# Computed minimum direct gap and effective electron mass for crystals that contain tin

Below are 6 crystals that contain tin with their minimum direct gap and effective electron mass, calculated with LDA using PySCF. Before the calculations, each structure was relaxed with PBE+D3(BJ). Unlike the other columns, the mean atomic mass needs no calculation. The formula gives it.

| crystal | structure | minimum direct gap (eV) | electron mass (mₑ) | mean atomic mass (u) |
|---|---|---|---|---|
| SnS2 | P6_3mc | 1.3 | 0.336 | 61 |
| PtSnS4 | P-3m1 | 1.2 | 0.380 | 74 |
| Sn2SeS3 | P-3m1 | 1.1 | 0.379 | 69 |
| Sn3Se2S4 | Cm | 0.7 | 0.315 | 71 |
| Sn3Se4S2 | R3 | 0.7 | 0.273 | 82 |
| Sn3Se5S | P3m1 | 0.7 | 0.258 | 87 |

Ordering the crystals by rising effective electron mass puts them roughly in order of rising minimum direct gap too. Compare PtSnS4 and SnS2. The effective electron mass is 0.380 mₑ for PtSnS4 and 0.336 mₑ for SnS2, so PtSnS4 has the larger effective electron mass. Still, its minimum direct gap of 1.2 eV is smaller than the 1.3 eV of SnS2.